Crystals of space group I-4 compared by effective electron mass, maximum zone-centre phonon frequency without LO shift and volume per atom

For 14 crystals of space group I-4, the effective electron mass, maximum zone-centre phonon frequency without LO shift and volume per atom below were calculated with PBEsol in VASP 6.6.1. Whether all these crystals can be made is not shown by such calculations, and some of them exist only on paper.

```
crystal     electron mass (mₑ)  max. phonon at Γ, no LO shift (cm⁻¹)  volume per atom (Å³)
HfZnCu2S4                  0.6                                   372                 19.24
YV2AlO8                    3.1                                   832                 10.40
GaAuSiSe4                  0.1                                   405                 24.18
LuYV2O8                    2.5                                   827                 11.43
MgCdSi2P4                  0.4                                   478                 20.83
ZnAl2Te4                   0.3                                   324                 29.96
SnSiO4                     0.6                                   938                 17.87
LiGeBO4                    0.6                                   924                 10.04
LiAl2AgTe4                 0.2                                   329                 29.63
LiSiBS4                    0.5                                   662                 17.98
SiPbO4                     0.8                                   891                 18.11
AlGaCdSe4                  0.2                                   367                 25.25
LiZnPTe4                   0.7                                   353                 30.24
BAsO4                      0.7                                   941                 11.61
```

Where the maximum zone-centre phonon frequency without LO shift is higher, the volume per atom tends to be smaller. The tendency does not hold for SnSiO4 against YV2AlO8. With a maximum zone-centre phonon frequency without LO shift of 938 cm⁻¹ against 832 cm⁻¹, SnSiO4 still has a volume per atom of 17.87 Å³, which is larger than the 10.40 Å³ of YV2AlO8.